### Computed effective electron mass and minimum direct gap of selected crystals that contain arsenic

Here we collect calculated effective electron mass and minimum direct gap for 6 crystals that contain arsenic. The calculations used MS0 and were run in VASP. Keep in mind that the mean atomic mass is taken from the formula and is not an outcome of the calculations.

| crystal | mean atomic mass (u) | electron mass (mₑ) | minimum direct gap (eV) |
|---|---|---|---|
| Sc2AgAsSe2 (I-4m2) | 72 | 1.15 | 1.947 |
| B3SbAsP (Imm2) | 43 | 0.35 | 1.049 |
| TiIrAs (half-Heusler) | 105 | 0.20 | 0.790 |
| Al2AgAsSe2 (I-4m2) | 66 | 0.19 | 1.436 |
| Ga3SbAsP (Imm2) | 73 | 0.05 | 0.562 |
| In3AsP2 (Imm2) | 80 | 0.05 | 0.616 |

If we separate out the 3 crystals that contain phosphorus, their mean effective electron mass comes to 0.15 mₑ, against 0.51 mₑ for the rest. The minimum direct gap and the effective electron mass tend to go together in this table: a larger minimum direct gap usually comes with a larger effective electron mass. Al2AgAsSe2 and B3SbAsP go against this trend. Al2AgAsSe2 has the larger minimum direct gap of the two (1.436 eV against 1.049 eV), yet its effective electron mass (0.19 mₑ) is smaller than that of B3SbAsP (0.35 mₑ).